## Calculated values of outward shift of the neighbours, defect formation energy and maximum shift of a host atom for sodium vacancies

This table collects our r2SCAN results for the outward shift of the neighbours, defect formation energy and maximum shift of a host atom of 8 sodium vacancies. We run all calculations in VASP 6.6.1.

```
crystal    crystal structure                        defect  mean outward shift of neighbours (Å)  defect formation energy (eV)  max. shift of a host atom (Å)
NaSbO2                  C2/c  Na vacancy, cell of 31 atoms                                  0.13                         3.486                          0.303
NaYS2                   R-3m  Na vacancy, cell of 27 atoms                                  0.05                         4.008                          0.049
NaLiTa2O6                 R3  Na vacancy, cell of 39 atoms                                  0.03                         5.699                          0.289
NaAlI4                  Pnma  Na vacancy, cell of 23 atoms                                  0.00                         3.837                          0.130
NaPt2            cubic Laves  Na vacancy, cell of 23 atoms                                 -0.02                         1.273                          0.073
NaAg2            cubic Laves  Na vacancy, cell of 23 atoms                                 -0.03                         0.924                          0.181
NaAlSi                P4/nmm  Na vacancy, cell of 23 atoms                                 -0.05                         1.204                          0.129
Na2MgPb             P6_3/mmc  Na vacancy, cell of 31 atoms                                 -0.16                         0.783                          0.545
```

Of all entries, the Na vacancy in NaSbO2 shows the largest outward shift of the neighbours (0.13 Å) and the Na vacancy in Na2MgPb the smallest outward shift of the neighbours (-0.16 Å). Sorting the rows by outward shift of the neighbours shows that the defect formation energy mostly grows along with it, so a larger outward shift of the neighbours tends to mean a higher defect formation energy. The Na vacancy in NaSbO2 and the Na vacancy in NaLiTa2O6 go against this tendency: the Na vacancy in NaSbO2 has the larger outward shift of the neighbours (0.13 Å against 0.03 Å), yet its defect formation energy is lower, 3.486 eV against 5.699 eV. Each defect is neutral, and its energy counts atoms exchanged with the pure elements.